## Results for crystals with the cubic perovskite structure: maximum atomic spin moment and bulk modulus

The table lists the maximum atomic spin moment and bulk modulus of 7 crystals with the cubic perovskite structure, which we calculate with PBEsol in GPAW.

```json
[
  {"crystal": "RbMnH3", "max. spin moment of an atom (μB)": 3.97, "bulk modulus (GPa)": 45.9},
  {"crystal": "SrFeO3", "max. spin moment of an atom (μB)": 2.83, "bulk modulus (GPa)": 169.3},
  {"crystal": "CsMnH3", "max. spin moment of an atom (μB)": 4.06, "bulk modulus (GPa)": 42.5},
  {"crystal": "NaMnH3", "max. spin moment of an atom (μB)": 3.65, "bulk modulus (GPa)": 52.0},
  {"crystal": "KFeF3", "max. spin moment of an atom (μB)": 3.55, "bulk modulus (GPa)": 80.7},
  {"crystal": "CsMnF3", "max. spin moment of an atom (μB)": 4.47, "bulk modulus (GPa)": 70.2},
  {"crystal": "KCoF3", "max. spin moment of an atom (μB)": 2.63, "bulk modulus (GPa)": 85.2}
]
```

CsMnH3 gives the lowest bulk modulus we find in this table, 42.5 GPa, while SrFeO3 gives the highest bulk modulus, 169.3 GPa. In most cases, a higher bulk modulus goes with a smaller maximum atomic spin moment. CsMnF3 and RbMnH3 go against this tendency: CsMnF3 has the higher bulk modulus (70.2 GPa against 45.9 GPa), yet its maximum atomic spin moment is larger, 4.47 μB against 3.97 μB.